The maximum zone-centre phonon frequency without LO shift, minimum optical phonon frequency and mean nearest-neighbour distance given here for 11 crystals of space group P-3m1 come from PET-OMat-S calculations in UPET.

| crystal | max. phonon at Γ, no LO shift (cm⁻¹) | min. optical phonon at Γ (cm⁻¹) | mean nearest-neighbour distance (Å) |
|---|---|---|---|
| AlWN2 | 699.3 | 205 | 2.07 |
| WMo2 | 232.6 | 175 | 2.74 |
| MnWSb2 | 183.1 | 130 | 2.77 |
| Ni3IrSi2 | 382.6 | 109 | 2.38 |
| Ta2NbCo9 | 258.3 | 94 | 2.57 |
| Co2PdSi6 | 367.7 | 75 | 2.31 |
| KEuNi2As2 | 249.1 | 65 | 2.66 |
| Hf4Al2CN | 612.1 | 51 | 2.43 |
| InAg3 | 154.1 | 42 | 2.93 |
| Ta5VC4 | 658.8 | -60 | 2.15 |
| Ga2O3 | 516.2 | -112 | 1.97 |

The maximum zone-centre phonon frequency without LO shift mostly falls as the mean nearest-neighbour distance rises, being lower in crystals whose mean nearest-neighbour distance is larger. Hf4Al2CN is an exception: its mean nearest-neighbour distance is larger than that of Co2PdSi6 (2.43 Å against 2.31 Å), yet its maximum zone-centre phonon frequency without LO shift is higher (612.1 cm⁻¹ against 367.7 cm⁻¹).

Negative entries in the phonon table denote imaginary frequencies. Their presence shows that the structure is not stable in this form.